We calculated the change in volume per atom, substitution energy, distance to the site's neighbours and density of states near the Fermi level of 9 iron-doped crystals that contain silicon at the PBE level with VASP 6.6.1. The values are listed in the table below.

| crystal | crystal structure | defect | change in volume (%) | substitution energy (eV) | mean distance to neighbours (Å) | DOS within 0.4 eV of the Fermi level (states/eV per atom) |
|---|---|---|---|---|---|---|
| NiMoSi | half-Heusler | Fe-doped, cell of 24 atoms | −0.96 | −0.98 | 2.39 | 1.154 |
| CoNi3Si8 | P4/mmm | Fe-doped, cell of 48 atoms | −0.64 | −0.72 | 2.31 | 0.204 |
| CoSi | CsCl type | Fe-doped, cell of 32 atoms | 0.05 | −0.22 | 2.40 | 0.588 |
| Co2NiSiGe | P-6m2 | Fe-doped, +1.5% biaxial strain in the (0001) plane, cell of 30 atoms | −0.76 | 0.33 | 2.45 | 0.935 |
| Co3Ni2Si10 | Immm | Fe-doped, cell of 30 atoms | 0.21 | 0.49 | 2.31 | 0.259 |
| Co3NiSi8 | Fmmm | Fe-doped, cell of 24 atoms | 0.18 | 0.52 | 2.31 | 0.331 |
| AlCo2Si2 | P-3m1 | Fe-doped, cell of 30 atoms | −0.23 | 1.16 | 2.37 | 0.374 |
| TaSiC2 | P6_3mc | Fe-doped, cell of 32 atoms | 0.17 | 1.26 | 2.04 | 0.357 |
| Ti2MoSi6 | C222 | Fe-doped, cell of 36 atoms | −1.10 | 1.35 | 2.62 | 0.369 |

As a rule, though not in every case, the distance to the site's neighbours is larger for crystals whose density of states near the Fermi level is higher. The trend does not hold for Fe-doped NiMoSi and Fe-doped Ti2MoSi6. The density of states near the Fermi level is higher for Fe-doped NiMoSi (1.154 states/eV per atom) than for Fe-doped Ti2MoSi6 (0.369 states/eV per atom), but the distance to the site's neighbours of Fe-doped NiMoSi, 2.39 Å, is smaller than the 2.62 Å of Fe-doped Ti2MoSi6. The values of density of states near the Fermi level span the interval between 0.204 states/eV per atom, for Fe-doped CoNi3Si8, and 1.154 states/eV per atom, for Fe-doped NiMoSi. Only neutral defects were treated, with the pure elements taken as the source and sink of exchanged atoms.